Using GPAW, I obtained the electron affinity and mean nearest-neighbour distance of 13 sheets that contain bismuth at the PBE+D3(BJ) level. These calculated values are listed in the table.

| crystal | form | electron affinity (eV) | mean nearest-neighbour distance (Å) |
|---|---|---|---|
| Bi4Se3S3 | 2 layers | 5.179 | 2.81 |
| InBiSe3 | 2 layers | 5.129 | 2.80 |
| Bi2Se3 | parallel, Se over a deeper Se | 5.065 | 2.90 |
| Ta2GaBiSe8 | 2 layers | 4.818 | 2.50 |
| Bi4BrCl3O4 | 2 layers | 4.804 | 2.58 |
| Bi2TeSe2 | 2 layers | 4.770 | 2.94 |
| Bi3SbTe3Se3 | single layer | 4.717 | 2.91 |
| Bi2SbAsTe5Se | single layer | 4.444 | 2.94 |
| Bi2Sb4Te6Se3 | single layer | 4.294 | 2.98 |
| BiSbTe3 | parallel, Te over Te | 4.247 | 3.05 |
| SnBiSbTe4 | single layer | 4.180 | 3.06 |
| BiSb7Te12 | single layer | 4.147 | 3.01 |
| MnBi2Te4 | parallel, Te over Te | 4.053 | 2.96 |

The calculated electron affinity is smallest for MnBi2Te4, with 4.053 eV, and largest for Bi4Se3S3, with 5.179 eV. On the whole, the mean nearest-neighbour distance falls as the electron affinity rises: where the electron affinity is larger, the mean nearest-neighbour distance is mostly smaller. An exception is Bi4Se3S3: its electron affinity of 5.179 eV is larger than that of Ta2GaBiSe8 (4.818 eV), but its mean nearest-neighbour distance is larger, 2.81 Å compared with 2.50 Å. Of the crystals in the table, 8 contain tellurium. Their electron affinity averages 4.356 eV, against 4.999 eV for all others.